**Young's modulus and basal-plane product of resistivity and mean free path of crystals of three elements**

PBEsol calculations in VASP gave the Young's modulus and basal-plane product of resistivity and mean free path listed here for 6 crystals of three elements. Mean atomic mass is fixed by the formula and is not a result of the calculations.

```
crystal           Young's modulus (GPa)  basal-plane product of resistivity and mean free path (×10⁻¹⁶ Ω m²)  mean atomic mass (u)
Hf2TiN3 (P-3m1)                   444.1                                                                 7.28                    74
NbVC2 (P-6m2)                     382.8                                                                10.65                    42
Ti3C2N (I4/mmm)                   497.6                                                                11.61                    30
V2GaC (R-3m)                      247.4                                                                12.09                    46
AlRu3Si2 (P-3m1)                  326.8                                                                12.48                    64
Mg2Ni3B (R-3m)                    209.3                                                                19.59                    39
```

- On the whole, the basal-plane product of resistivity and mean free path is smaller where the Young's modulus is higher.
- Ti3C2N and Hf2TiN3 are an exception. With 497.6 GPa against 444.1 GPa, Ti3C2N has the higher Young's modulus, yet its basal-plane product of resistivity and mean free path of 11.61 ×10⁻¹⁶ Ω m² is larger than the 7.28 ×10⁻¹⁶ Ω m² of Hf2TiN3.
- Ti3C2N has the highest Young's modulus in the table, 497.6 GPa, and Mg2Ni3B the lowest Young's modulus, 209.3 GPa.